Bulk modulus, elastic constant C13, Young's modulus and formation energy of crystals of space group R-3m

This update covers 7 crystals of space group R-3m, with the bulk modulus, elastic constant C13, Young's modulus and formation energy of each calculated with PET-OMat-S in UPET.

| crystal | bulk modulus (GPa) | C13 (GPa) | Young's modulus (GPa) | formation energy (eV/atom) |
|---|---|---|---|---|
| CuIr | 227.3 | 134 | 245.73 | 0.087 |
| Al5P2N3 | 162.5 | 90 | 196.99 | -0.603 |
| Fe4CoNi2 | 166.3 | 84 | 131.05 | 0.025 |
| CoPtSi2Ge2 | 127.6 | 111 | 88.80 | -0.318 |
| Pb7Se3S4 | 48.0 | 38 | 63.27 | -0.555 |
| CdSnSeS | 56.2 | 40 | 61.01 | -0.450 |
| Li4PCl | 23.2 | 5 | 39.54 | -1.026 |

Where the elastic constant C13 is higher, the Young's modulus is usually higher too. A case that breaks the pattern is CoPtSi2Ge2 next to Al5P2N3. Its elastic constant C13 is higher, 111 GPa compared with 90 GPa, and still its Young's modulus is lower, 88.80 GPa compared with 196.99 GPa. CuIr comes out on top for elastic constant C13 with 134 GPa, while Li4PCl sits at the bottom with 5 GPa.